Calculated values of density of states near the Fermi level, Young's modulus and mean nearest-neighbour distance for 11 crystals that contain gold are collected in the table. The calculations used PBEsol in CP2K.

| crystal | structure | DOS within 0.2 eV of the Fermi level (states/eV per atom) | Young's modulus (GPa) | mean nearest-neighbour distance (Å) |
|---|---|---|---|---|
| AuPd2Sn | P4/mmm | 0.65 | 106 | 2.8564 |
| MnAu | CsCl type | 0.56 | 104 | 2.7451 |
| AuPt | WC type | 0.54 | 163 | 2.7856 |
| ZrCu2Au | Heusler | 0.51 | 139 | 2.6929 |
| AuSn | Cmmm | 0.45 | 24 | 3.0391 |
| AuSn | P4/mmm | 0.44 | 25 | 3.0509 |
| AuPdSn8 | C222 | 0.42 | 56 | 2.8461 |
| AuSn | CsCl type | 0.42 | 24 | 3.0508 |
| AgAuPb2 | Heusler | 0.39 | 24 | 3.1425 |
| In2Au | antifluorite | 0.35 | 62 | 2.8334 |
| CaAuAs | half-Heusler | 0.07 | 58 | 2.8188 |

A mean Young's modulus of 47 GPa belongs to the 5 crystals that contain tin. For the remaining crystals it is 92 GPa. In most cases, the Young's modulus is lower where the mean nearest-neighbour distance is larger. Compare AuPd2Sn with CaAuAs: AuPd2Sn has the larger mean nearest-neighbour distance, 2.8564 Å against 2.8188 Å, and still its Young's modulus (106 GPa) is higher than that of CaAuAs (58 GPa). Likewise, AuSn (P4/mmm) has a larger mean nearest-neighbour distance than AuSn (Cmmm) (3.0509 Å vs. 3.0391 Å), and still the Young's modulus of AuSn (P4/mmm), 25 GPa, is higher than that of AuSn (Cmmm), 24 GPa.